**The elastic constant C13, elastic constant C33 and bulk modulus of crystals of three elements**

The table below lists the elastic constant C13, elastic constant C33 and bulk modulus of 17 crystals of three elements, all calculated with PBEsol+D3 in SIESTA.

```
crystal   structure  C13 (GPa)  C33 (GPa)  bulk modulus (GPa)
GaAlN2         P3m1      100.5      392.0                 200
CuAsN2        I-42d      133.5      208.9                 162
CuSbN2        I-42d      124.4      187.4                 138
Zn2TeSe        P3m1       36.4      108.6                  58
AlGa2Sb3       P3m1       28.2      108.6                  55
ZnCdSe2         R3m       47.6      103.1                  63
MgZnSe2        P3m1       47.8       99.8                  63
Zn3Te2S       I-4m2       64.8       92.2                  73
MgCdS2          R3m       45.6       91.7                  62
Al2SeS       P6_3mc       15.1       51.5                  39
In2TeSe         R3m       20.1       45.5                  32
Al4Se3S        P3m1       14.5       45.0                  37
GaIn3Se4       P3m1       17.8       44.0                  33
Ga2TeSe         R3m       17.1       42.8                  34
Ga2TeSe       P-6m2       18.5       42.8                  34
Rb4HCl3      P4/mmm        4.4       35.5                  16
Rb3BrCl2      P-3m1       12.1       20.3                  15
```

Of all the crystals here, GaAlN2 has the highest bulk modulus, at 200 GPa, and Rb3BrCl2 the lowest bulk modulus, at 15 GPa. The bulk modulus and the elastic constant C13 move together for most of these crystals, a higher bulk modulus generally coming with a higher elastic constant C13.

One pair that breaks the pattern is Al2SeS and In2TeSe. Although Al2SeS has a higher bulk modulus (39 GPa, compared with 32 GPa for In2TeSe), its elastic constant C13 is lower (15.1 GPa, compared with 20.1 GPa). A further exception comes from Al4Se3S and GaIn3Se4. The bulk modulus of Al4Se3S is higher, 37 GPa compared with 33 GPa, but its elastic constant C13 of 14.5 GPa is lower than the 17.8 GPa found for GaIn3Se4. Those 3 crystals that contain nitrogen come out at 167 GPa for the mean bulk modulus, and the remaining crystals at 44 GPa.